## Maximum gap near the Fermi level and maximum shift of a host atom of point defects in crystals that contain mercury

Calculations with PBEsol in the unnamed code provide the maximum gap near the Fermi level and maximum shift of a host atom of the 8 point defects in crystals that contain mercury compiled below.

```
crystal,crystal structure,defect,max. gap near the Fermi level (eV),max. shift of a host atom (Å)
ZnCd5Hg2Se8,Cm,"Se vacancy (site 2 of 8), cell of 31 atoms",1.003,1.228
Hg4TeS3,P-43m,"Te vacancy, cell of 31 atoms",0.395,0.873
Zn2CdHg3Se3S3,P31m,"S vacancy (next to 1 Cd and 3 Hg), cell of 35 atoms",0.806,0.695
MgCd2Hg3S6,Cm,"O interstitial, cell of 37 atoms",0.223,0.513
HgTe,P3_221,"F interstitial, +2.25% biaxial strain in the (0001) plane, cell of 25 atoms",0.353,0.396
ZnHg2Te3,C2,"Zn-on-Te antisite (4-fold site), −2% biaxial strain in the (100) plane, cell of 24 atoms",0.304,0.236
CdHgS2,R3m,"F interstitial, cell of 29 atoms",0.244,0.195
ZnHgSeS,P3m1,"Zn vacancy (next to 3 S and 1 Se), cell of 31 atoms",0.277,0.188
```

For the majority of entries, a larger maximum shift of a host atom is accompanied by a larger maximum gap near the Fermi level. The tendency does not hold for the O interstitial in MgCd2Hg3S6 relative to the Zn-on-Te antisite in ZnHg2Te3: with 0.513 Å against 0.236 Å, the O interstitial in MgCd2Hg3S6 has the larger maximum shift of a host atom, but its maximum gap near the Fermi level of 0.223 eV is smaller than that of the Zn-on-Te antisite in ZnHg2Te3, 0.304 eV. Averaged over the 3 crystals that contain selenium, the maximum gap near the Fermi level is 0.695 eV. For the remaining crystals, the mean is 0.304 eV.